Calculated volume per atom, density, effective hole mass and band gap for crystals of four elements

The table below gives the volume per atom, density, effective hole mass and band gap of 10 crystals of four elements, as calculated with revTPSS in VASP 6.6.1.

```
crystal	structure	volume per atom (Å³)	density (g/cm³)	hole mass (mₑ)	band gap (eV)
Nb4Co4Si3Ge	P-43m	14.56	7.3	0.57	0.9
Li2TaSbO6	R-3	10.63	6.4	2.01	3.2
BaAl2SnO6	I-42m	10.98	6.1	0.98	0.7
Al3Ga3WO12	R3	9.64	6.0	2.17	3.0
LaScAl2O6	Imm2	10.34	5.4	1.06	3.7
Cd3TeSeS	Imm2	29.82	5.3	0.20	0.7
LaYAl2O6	P-3m1	12.72	4.9	1.65	3.4
RbPbI2Br	Pmmm	45.30	4.6	0.45	2.3
Na2CdSe2O6	R-3m	14.90	4.2	4.58	3.9
ScInB2S6	R-3	19.45	3.2	0.64	1.4
```

The effective hole mass ranges from 0.20 mₑ for Cd3TeSeS to 4.58 mₑ for Na2CdSe2O6. Where the effective hole mass is larger, the band gap is mostly larger too. Against this tendency, BaAl2SnO6 has a larger effective hole mass than RbPbI2Br (0.98 mₑ against 0.45 mₑ) and still a smaller band gap (0.7 eV against 2.3 eV). Another case of this kind is given by Al3Ga3WO12 and LaScAl2O6. The effective hole mass of Al3Ga3WO12 is larger, at 2.17 mₑ against 1.06 mₑ, but the band gap of Al3Ga3WO12 is smaller, with 3.0 eV compared with 3.7 eV for LaScAl2O6. Averaged over the 6 crystals that contain oxygen, the effective hole mass comes to 2.08 mₑ. The other crystals give a mean of 0.46 mₑ.